Crystals of space group I-4m2 with their computed band gaps

For 11 crystals of space group I-4m2, the table gives the band gaps. These are calculated values, obtained with MS2 in GPAW 26.7.0. The geometries used here come from an earlier relaxation with PBEsol, not with the method that produced the tabulated values. The mean atomic mass is not a calculated result. It follows directly from the chemical formula.

| crystal | mean atomic mass (u) | band gap (eV) |
|---|---|---|
| TiSi | 38.0 | 0.0 |
| HfSiGeSnO8 | 43.8 | 2.7 |
| HfGe2SnO8 | 47.5 | 2.8 |
| SiGe | 50.4 | 0.0 |
| MgScS2I | 52.1 | 2.5 |
| Al3Sb2As | 66.6 | 1.4 |
| MgScSe2I | 70.8 | 2.2 |
| Sc2TeSe2 | 75.1 | 0.3 |
| In3SbP2 | 88.0 | 0.3 |
| MgScTe2I | 90.3 | 1.2 |
| AlIn2Sb3 | 103.7 | 0.7 |

The band gap does not appear to depend in any clear way on the mean atomic mass for these crystals. Along the series MgScS2I 2.5 eV, MgScSe2I 2.2 eV, MgScTe2I 1.2 eV, only one element changes, moving down a group of the periodic table, and the band gap falls at every step.